Crystals of three elements compared by band gaps

For 8 crystals of three elements, the band gaps given here were calculated with HSE06+D4, using the unnamed plane-wave code. The crystal structures had been relaxed with r2SCAN before these calculations were performed. The column giving the mean atomic mass follows from the formula and therefore carries no computational uncertainty.

| crystal | band gap (eV) | mean atomic mass (u) |
|---|---|---|
| Ga2SbAs (P3m1) | 0.00 | 84.03 |
| LiAuCl2 (R-3m) | 2.26 | 68.70 |
| K3Au3Bi2 (P-6m2) | 0.00 | 140.77 |
| Ga6As5N (P31m) | 0.53 | 67.25 |
| K3Li3Bi2 (P-6m2) | 0.62 | 69.51 |
| K3Ag3Bi2 (P-6m2) | 0.00 | 107.36 |
| Ga3AsN2 (Cmc2_1) | 2.36 | 52.02 |
| LiAgCl2 (R-3m) | 4.08 | 46.43 |

- The mean atomic mass and the band gap tend to move in opposite directions: where the mean atomic mass is higher, the band gap is mostly smaller.
- The tendency does not hold for LiAuCl2 and Ga6As5N. With a mean atomic mass of 68.70 u, LiAuCl2 exceeds Ga6As5N (67.25 u) in this respect, but its band gap of 2.26 eV is larger than that of Ga6As5N, which is 0.53 eV.
- The mean atomic mass hardly distinguishes LiAuCl2 (68.70 u) from K3Li3Bi2 (69.51 u), whereas the band gap does, being 2.26 eV for the former and 0.62 eV for the latter.
- For the subset of 3 crystals that contain lithium, the average band gap amounts to 2.32 eV, whereas the other crystals give an average of 0.58 eV.